### Elastic constant C33, volume per atom, density of states near the Fermi level and elastic constant C13 of crystals of four elements

The table lists the elastic constant C33, volume per atom, density of states near the Fermi level and elastic constant C13 of 12 crystals of four elements, calculated with r2SCAN in the unnamed plane-wave code. Calculations of this kind do not show whether all of these crystals can be made. Some of them exist only on paper.

```json
[
  {"crystal": "Zr2TiNbN4 (P-6m2)", "C33 (GPa)": 583.61, "volume per atom (Å³)": 11.041, "DOS within 0.2 eV of the Fermi level (states/eV per atom)": 0.4, "C13 (GPa)": 143},
  {"crystal": "In3AsPN (P3m1)", "C33 (GPa)": 148.73, "volume per atom (Å³)": 22.995, "DOS within 0.2 eV of the Fermi level (states/eV per atom)": 0.1, "C13 (GPa)": 47},
  {"crystal": "AlCuIrRu (P4mm)", "C33 (GPa)": 253.83, "volume per atom (Å³)": 13.090, "DOS within 0.2 eV of the Fermi level (states/eV per atom)": 0.8, "C13 (GPa)": 210},
  {"crystal": "TaWMoP3 (P3m1)", "C33 (GPa)": 485.96, "volume per atom (Å³)": 14.856, "DOS within 0.2 eV of the Fermi level (states/eV per atom)": 0.4, "C13 (GPa)": 167},
  {"crystal": "Al3CoNiPt (P4mm)", "C33 (GPa)": 235.65, "volume per atom (Å³)": 12.463, "DOS within 0.2 eV of the Fermi level (states/eV per atom)": 0.4, "C13 (GPa)": 172},
  {"crystal": "Li5HfAs2N (P4/mmm)", "C33 (GPa)": 226.49, "volume per atom (Å³)": 14.921, "DOS within 0.2 eV of the Fermi level (states/eV per atom)": 0.1, "C13 (GPa)": 18},
  {"crystal": "ZrHf2C2N (P3m1)", "C33 (GPa)": 498.19, "volume per atom (Å³)": 12.392, "DOS within 0.2 eV of the Fermi level (states/eV per atom)": 0.2, "C13 (GPa)": 123},
  {"crystal": "SrVNiAs2 (I-4m2)", "C33 (GPa)": 84.67, "volume per atom (Å³)": 19.762, "DOS within 0.2 eV of the Fermi level (states/eV per atom)": 0.4, "C13 (GPa)": 50},
  {"crystal": "AlIn3Sb3N (P3m1)", "C33 (GPa)": 109.05, "volume per atom (Å³)": 28.478, "DOS within 0.2 eV of the Fermi level (states/eV per atom)": 0.1, "C13 (GPa)": 34},
  {"crystal": "NbAlMoC (P-6m2)", "C33 (GPa)": 319.09, "volume per atom (Å³)": 13.892, "DOS within 0.2 eV of the Fermi level (states/eV per atom)": 0.4, "C13 (GPa)": 142},
  {"crystal": "HfNb2CN2 (P-3m1)", "C33 (GPa)": 464.44, "volume per atom (Å³)": 11.275, "DOS within 0.2 eV of the Fermi level (states/eV per atom)": 0.4, "C13 (GPa)": 200},
  {"crystal": "ZrHfSiB (P4/mmm)", "C33 (GPa)": 325.72, "volume per atom (Å³)": 16.921, "DOS within 0.2 eV of the Fermi level (states/eV per atom)": 0.4, "C13 (GPa)": 43}
]
```

The highest elastic constant C33 in the table belongs to Zr2TiNbN4, at 583.61 GPa, and the lowest to SrVNiAs2, at 84.67 GPa. The elastic constant C33 tends to fall as the volume per atom rises across the table.

TaWMoP3 has a larger volume per atom than Al3CoNiPt, 14.856 Å³ against 12.463 Å³. Its elastic constant C33 is nevertheless higher, 485.96 GPa against 235.65 GPa. Crystals that contain arsenic, 3 in number, have a mean elastic constant C33 of 153.30 GPa, while the rest average 363.95 GPa. The volume per atom is almost equal for Al3CoNiPt and ZrHf2C2N, at 12.463 Å³ and 12.392 Å³. Their elastic constants C33 differ clearly, at 235.65 GPa and 498.19 GPa.